**Crystals that contain antimony: calculated shear modulus, density and band gap**

For 10 crystals that contain antimony, the shear modulus, density and band gap listed in the table are results of calculations carried out with CP2K at the PBE level.

| crystal | shear modulus (GPa) | density (g/cm³) | band gap (eV) |
|---|---|---|---|
| In4SbAs2P (I-42m) | 24.58 | 5.16 | 0.0 |
| Bi5Sb3 (R3m) | 15.80 | 8.18 | 0.0 |
| GaInSbAs (R3m) | 26.38 | 5.23 | 0.0 |
| In3SbP2 (I-4m2) | 25.12 | 4.88 | 0.0 |
| Al2GaInSb2As2 (Fmm2) | 30.00 | 4.63 | 0.2 |
| GaAlSb2 (R3m) | 29.46 | 4.66 | 0.2 |
| Al4Sb3As (P-43m) | 32.01 | 3.98 | 0.7 |
| Al3InSb4 (P-43m) | 26.87 | 4.46 | 0.8 |
| LiSbS2 (R-3m) | 28.01 | 3.84 | 1.0 |
| Al3SbAs2 (Imm2) | 36.45 | 3.79 | 1.2 |

The data suggest that the density is generally lower in crystals whose shear modulus is higher. One pair that goes against it is Al2GaInSb2As2 and LiSbS2. Although Al2GaInSb2As2 has the higher shear modulus, 30.00 GPa compared with 28.01 GPa, its density of 4.63 g/cm³ is higher than the 3.84 g/cm³ of LiSbS2.